# Results for point defects in crystals that contain silicon: change in volume per atom and maximum atomic spin moment

The following table gives the change in volume per atom and maximum atomic spin moment of 11 point defects in crystals that contain silicon, as calculated in VASP 6.6.1 with PBEsol.

| crystal | crystal structure | defect | change in volume (%) | max. spin moment of an atom (μB) |
|---|---|---|---|---|
| HfSiO4 | F-43m | Bi-doped, cell of 24 atoms | -6.31 | 0.189 |
| CsFe2SiAs | I4mm | Rb-doped, cell of 25 atoms | -0.89 | 1.353 |
| SiC | Amm2 | V-doped, +3% biaxial strain in the (001) plane, cell of 32 atoms | -0.02 | 0.951 |
| ScMnSi | P-62m | 11.1% As | 0.19 | 2.178 |
| FeCo2Si | Heusler | Mn-doped, cell of 32 atoms | 0.22 | 3.054 |
| Si3SnO8 | Cmmm | N-doped, cell of 48 atoms | 0.36 | 0.574 |
| Si2Ge3SnN8 | R3m | Al-doped, cell of 28 atoms | 1.11 | 0.065 |
| SrSi6N8 | Imm2 | 12.5% C | 1.73 | 0.327 |
| SnSiO4 | P2_1 | Ga-doped, cell of 24 atoms | 2.61 | 0.120 |
| Mn2CdSi | P4/mmm | 25% In | 5.22 | 2.353 |
| SiO2 | C2/c | Sb-doped, cell of 24 atoms | 7.14 | 0.243 |

At the upper end of the change in volume per atom values is Sb-doped SiO2, with 7.14 %. At the lower end is Bi-doped HfSiO4, with -6.31 %. The change in volume per atom does not follow the maximum atomic spin moment in any clear way across this set.